Here are mean nearest-neighbour distance, electron affinity and minimum direct gap of 6 films with (11-20) faces. Every number comes from an r2SCAN calculation in the unnamed code.

```
crystal            crystal structure    film  mean nearest-neighbour distance (Å)  electron affinity (eV)  minimum direct gap (eV)
Ga2In2AsN3(11-20)                R3m   7.1 Å                                2.011                   4.527                    0.617
AlInSbAs(11-20)                 P3m1  13.0 Å                                2.544                   4.030                    1.111
In4AsP3(11-20)                   R3m   6.3 Å                                2.548                   4.469                    1.159
Mg2ZnCdO4(11-20)                P3m1   8.3 Å                                1.953                   3.795                    1.906
Ga4InP5(11-20)                   R3m   3.9 Å                                2.304                   3.631                    2.349
Zn3HgS4(11-20)                  P3m1   5.8 Å                                2.301                   3.845                    2.477
```

The largest mean nearest-neighbour distance in the table belongs to In4AsP3(11-20) (2.548 Å), the smallest to Mg2ZnCdO4(11-20) (1.953 Å). Sorted by mean nearest-neighbour distance, the electron affinity values are scattered without a clear pattern.